# Computed distance to the site's neighbours and gap between filled and empty levels for selected point defects in crystals that contain sulfur

Using Quantum ESPRESSO 7.5 with LDA, the distance to the site's neighbours and gap between filled and empty levels were calculated for each of 6 point defects in crystals that contain sulfur, and the table records the results.

| crystal | crystal structure | defect | mean distance to neighbours (Å) | gap between filled and empty levels (eV) |
|---|---|---|---|---|
| KMo3S3 | P6_3/m | 16.7% W | 2.594 | 0.06 |
| Cd4Se3S | Cm | 16.7% As | 2.551 | 0.00 |
| In2SeS | P-6m2 | 25% Hg | 2.617 | 0.00 |
| MoS2 | – | 25% Fe, sheet | 2.296 | 0.09 |
| MgS | P6_3mc | Hg-doped, cell of 32 atoms | 2.515 | 2.51 |
| ZnHgS2 | P3m1 | 12.5% Sb | 2.611 | 0.00 |

The table showed a tendency for the distance to the site's neighbours to be smaller in crystals whose gap between filled and empty levels was larger. Comparing KMo3S3 with 16.7% W with Cd4Se3S with 16.7% As gave a counterexample. The gap between filled and empty levels of KMo3S3 with 16.7% W, 0.06 eV, was larger than that of Cd4Se3S with 16.7% As, 0.00 eV, whereas its distance to the site's neighbours, 2.594 Å, was larger than the 2.551 Å found for Cd4Se3S with 16.7% As.